# Electron affinity, ionisation energy and minimum direct gap across films that contain oxygen

Here 8 films that contain oxygen appear with their electron affinity, ionisation energy and minimum direct gap, each computed with PBE+D3 using Quantum ESPRESSO. The structures come from a prior relaxation with PBE.

```
crystal        crystal structure    film  electron affinity (eV)  ionisation energy (eV)  minimum direct gap (eV)
NaBiO2(001)                 C2/c   9.6 Å                   2.615                     4.5                      2.0
Lu2O3(0001)                P-3m1  17.3 Å                   2.626                     6.6                      4.0
MgZnO2(10-10)               R-3m   5.3 Å                   3.776                     4.9                      1.1
MgZn2O3(010)                Imm2  19.6 Å                   4.581                     6.1                      1.6
ZnO(10-10)              wurtzite   8.5 Å                   4.781                     5.8                      1.1
SiO2(0001)                P3_221  11.0 Å                   4.785                     8.4                      3.6
Cd2As2O7(110)               C2/m  16.7 Å                   5.458                     7.2                      2.0
SiGeO4(010)                 Cmmm  12.4 Å                   5.670                     7.8                      2.1
```

A higher ionisation energy tends to go with a larger electron affinity. Lu2O3(0001) breaks the pattern relative to ZnO(10-10). Its ionisation energy is higher (6.6 eV against 5.8 eV), and still its electron affinity is smaller (2.626 eV against 4.781 eV). The electron affinity peaks at 5.670 eV for SiGeO4(010) and bottoms out at 2.615 eV for NaBiO2(001).